Crystals that contain phosphorus, calculated densities of states near the Fermi level

In the table below, 9 crystals that contain phosphorus are listed together with their densities of states near the Fermi level, which were calculated with r2SCAN using Quantum ESPRESSO 7.5. The geometries were taken from an earlier relaxation with rev-vdW-DF2. The mean atomic mass in the table is not a result of the calculations but follows from the formula.

\begin{tabular}{lrrr}
\hline
crystal & structure & mean atomic mass (u) & DOS within 0.2 eV of the Fermi level (states/eV per atom) \\
\hline
B2PN & P-3m1 & 16.7 & 0.268 \\
Al2PN & P-3m1 & 24.7 & 0.280 \\
RuWP2Cl2 & P-6m2 & 69.6 & 0.441 \\
NiBPN & P-6m2 & 28.6 & 0.493 \\
WMoP2Cl2 & P-6m2 & 68.8 & 0.665 \\
TiWP2Cl2 & P-6m2 & 60.8 & 0.701 \\
WPI & P-6m2 & 113.9 & 0.746 \\
CrWP2Cl2 & P-6m2 & 61.4 & 0.800 \\
MoPI & P-6m2 & 84.6 & 0.919 \\
\hline
\end{tabular}

MoPI is found to have the highest density of states near the Fermi level in the table (0.919 states/eV per atom), while B2PN has the lowest (0.268 states/eV per atom). For most entries, a higher density of states near the Fermi level is accompanied by a higher mean atomic mass. This does not hold for TiWP2Cl2 and RuWP2Cl2. The density of states near the Fermi level of TiWP2Cl2 is higher (0.701 states/eV per atom against 0.441 states/eV per atom), but its mean atomic mass is lower (60.8 u against 69.6 u). Averaged over the 3 crystals that contain nitrogen, the density of states near the Fermi level is 0.347 states/eV per atom, and averaged over the others, 0.712 states/eV per atom.